Point defects in crystals that contain zirconium: maximum gap near the Fermi level and maximum atomic spin moment

These are calculated values, not measured ones: maximum gap near the Fermi level and maximum atomic spin moment for 7 point defects in crystals that contain zirconium, computed with WC using SIESTA. These runs start from structures that had already been relaxed with PBE.

| crystal | crystal structure | defect | max. gap near the Fermi level (eV) | max. spin moment of an atom (μB) |
|---|---|---|---|---|
| ZrHfGe2O8 | I-4 | Al-doped, cell of 24 atoms | 3.723 | 0.1 |
| Zr3HfO8 | I-42m | Zr vacancy (site 1 of 2), cell of 23 atoms | 3.568 | 0.6 |
| ZrO2 | P4_2/nmc | Nb-doped, cell of 24 atoms | 3.297 | 0.7 |
| Zr2SiGeO8 | I-4 | Zr vacancy (site 1 of 2), cell of 23 atoms | 3.236 | 0.6 |
| ZrHfO4 | Pban | Hf vacancy, cell of 23 atoms | 2.862 | 0.7 |
| Zr4HfO10 | I4/m | Nb-doped, cell of 60 atoms | 2.474 | 0.8 |
| ZrTiO4 | P2_1 | V-doped, cell of 24 atoms | 1.647 | 1.0 |

- V-doped ZrTiO4 has the largest maximum atomic spin moment in the table at 1.0 μB, and Al-doped ZrHfGe2O8 the smallest maximum atomic spin moment at 0.1 μB.
- The maximum atomic spin moment and the maximum gap near the Fermi level tend to move in opposite directions in this table.
- Nb-doped ZrO2 has a larger maximum atomic spin moment than the Zr vacancy in Zr2SiGeO8 (0.7 μB vs. 0.6 μB), yet the maximum gap near the Fermi level of Nb-doped ZrO2 is larger: 3.297 eV vs. 3.236 eV.